# Calculated effective electron masses for crystals of space group P6_3mc

PBE calculations in VASP gave the effective electron masses listed here for 9 crystals of space group P6_3mc. Before these calculations, the structures had been relaxed with PBEsol. The mean atomic mass was derived from the formula alone.

```json
[
  {"crystal": "SnSiO4", "mean atomic mass (u)": 35.13, "electron mass (mₑ)": 0.479},
  {"crystal": "ZrSiC2", "mean atomic mass (u)": 35.83, "electron mass (mₑ)": 0.475},
  {"crystal": "SiGeO4", "mean atomic mass (u)": 27.45, "electron mass (mₑ)": 0.475},
  {"crystal": "CdHClO", "mean atomic mass (u)": 41.22, "electron mass (mₑ)": 0.312},
  {"crystal": "CdHBrO", "mean atomic mass (u)": 52.33, "electron mass (mₑ)": 0.254},
  {"crystal": "Zn3PbTe4", "mean atomic mass (u)": 114.22, "electron mass (mₑ)": 0.161},
  {"crystal": "MgZnCdTe3", "mean atomic mass (u)": 97.48, "electron mass (mₑ)": 0.105},
  {"crystal": "ZnTe", "mean atomic mass (u)": 96.49, "electron mass (mₑ)": 0.093},
  {"crystal": "Zn3HgTe4", "mean atomic mass (u)": 113.39, "electron mass (mₑ)": 0.062}
]
```

On the whole, a larger effective electron mass went with a lower mean atomic mass in this table. Zn3PbTe4 and ZnTe did not fit the tendency. Zn3PbTe4 had the larger effective electron mass, 0.161 mₑ against 0.093 mₑ, and still the higher mean atomic mass, 114.22 u against 96.49 u.